Calculated change in volume per atom and distance to the site's neighbours for hydrogen-doped crystals

Each of the 6 hydrogen-doped crystals in the table was calculated with SevenNet-0+D3(BJ) in SevenNet 0.13.0, and the columns give the change in volume per atom and distance to the site's neighbours that came out.

```
crystal    crystal structure                                                              defect  change in volume (%)  mean distance to neighbours (Å)
KBe2BO3F2                R32                                           H-doped, cell of 36 atoms                 -1.65                             1.42
VF2                 P4_2/mnm  H-doped, +0.5% biaxial strain in the (001) plane, cell of 24 atoms                 -1.21                             2.03
TaNbO5                    Pm                                           H-doped, cell of 28 atoms                 -0.35                             1.98
NaLiNb2O6                 R3                                           H-doped, cell of 40 atoms                 -0.28                             2.20
Ca2SnO4                 Pbam                                           H-doped, cell of 56 atoms                  0.08                             2.03
Mg2ZnO3                 Immm                                           H-doped, cell of 30 atoms                  0.98                             2.15
```

In the distance to the site's neighbours column the two ends are H-doped NaLiNb2O6 and H-doped KBe2BO3F2: H-doped NaLiNb2O6 has the largest distance to the site's neighbours with 2.20 Å, and H-doped KBe2BO3F2 the smallest distance to the site's neighbours with 1.42 Å. There is a tendency in the table: a larger change in volume per atom mostly comes with a larger distance to the site's neighbours. The tendency does not hold for H-doped TaNbO5 and H-doped VF2. The change in volume per atom of H-doped TaNbO5 is larger, -0.35 % compared with -1.21 %, but its distance to the site's neighbours, 1.98 Å, is smaller than that of H-doped VF2, 2.03 Å.